### Tungsten-doped crystals: distance to the site's neighbours and change in volume per atom

The following table collects calculated values of the distance to the site's neighbours and change in volume per atom for 7 tungsten-doped crystals. Each value was obtained with MACE-MPA-0, as implemented in MACE 0.3.16.

\begin{tabular}{lrrrr}
\hline
crystal & crystal structure & defect & mean distance to neighbours (Å) & change in volume (\%) \\
\hline
Ti3Ga & P6\_3/mmc & W-doped, cell of 24 atoms & 2.86 & -1.12 \\
SrTiO3 & I4/mcm & W-doped, cell of 40 atoms & 2.00 & 1.37 \\
ZrHfN2 & P4/mmm & W-doped, cell of 32 atoms & 2.26 & -0.96 \\
SiC & zinc blende & W-doped, cell of 54 atoms & 2.02 & 1.36 \\
Ti5CN4 & I4/m & W-doped, cell of 30 atoms & 2.14 & -0.02 \\
TaCrO4 & Cmmm & W-doped, cell of 24 atoms & 2.01 & 0.32 \\
Ta2GaC & P6\_3/mmc & W-doped, cell of 32 atoms & 2.16 & -0.63 \\
\hline
\end{tabular}

The change in volume per atom ranges from -1.12 % for W-doped Ti3Ga to 1.37 % for W-doped SrTiO3. In general, the change in volume per atom falls as the distance to the site's neighbours rises, though not in every case.

The tendency does not hold for W-doped SiC and W-doped TaCrO4. Of the two, W-doped SiC has the larger distance to the site's neighbours, at 2.02 Å compared with 2.01 Å. Its change in volume per atom, however, is larger: 1.36 % compared with 0.32 %. With distances to the site's neighbours of 2.02 Å and 2.01 Å, W-doped SiC and W-doped TaCrO4 are close in distance to the site's neighbours. In change in volume per atom they are far apart, at 1.36 % and 0.32 %.